### Calculated transverse speed of sound, lattice parameter c and elastic constant C13 in crystals of the NiAs type

The table lists transverse speed of sound, lattice parameter c and elastic constant C13 for 10 crystals of the NiAs type. All values were calculated with r2SCAN in the unnamed plane-wave code.

| crystal | transverse speed of sound (km/s) | c (Å) | C13 (GPa) |
|---|---|---|---|
| TiAl | 3.8 | 9.2163 | 77.4 |
| ZrTe | 2.8 | 7.8739 | 78.1 |
| ZrSe | 3.2 | 7.4176 | 87.8 |
| ScSe | 3.2 | 6.5803 | 72.6 |
| WN | 2.7 | 5.7324 | 313.8 |
| IrPb | 1.8 | 5.6570 | 123.7 |
| PdSb | 1.9 | 5.6394 | 82.8 |
| PdPb | 1.4 | 5.5707 | 76.6 |
| PtSb | 1.7 | 5.5187 | 102.2 |
| PtPb | 1.5 | 5.5173 | 75.0 |

The lattice parameter c is largest for TiAl (9.2163 Å). It is smallest for PtPb (5.5173 Å). Where the lattice parameter c is larger, the transverse speed of sound is usually higher too. Compare ZrTe with ScSe. The lattice parameter c of ZrTe is larger: 7.8739 Å against 6.5803 Å. The transverse speed of sound of ZrTe is lower: 2.8 km/s against 3.2 km/s. Averaged over the 3 crystals that contain lead, the lattice parameter c is 5.5817 Å. Averaged over the others, it is 6.8541 Å.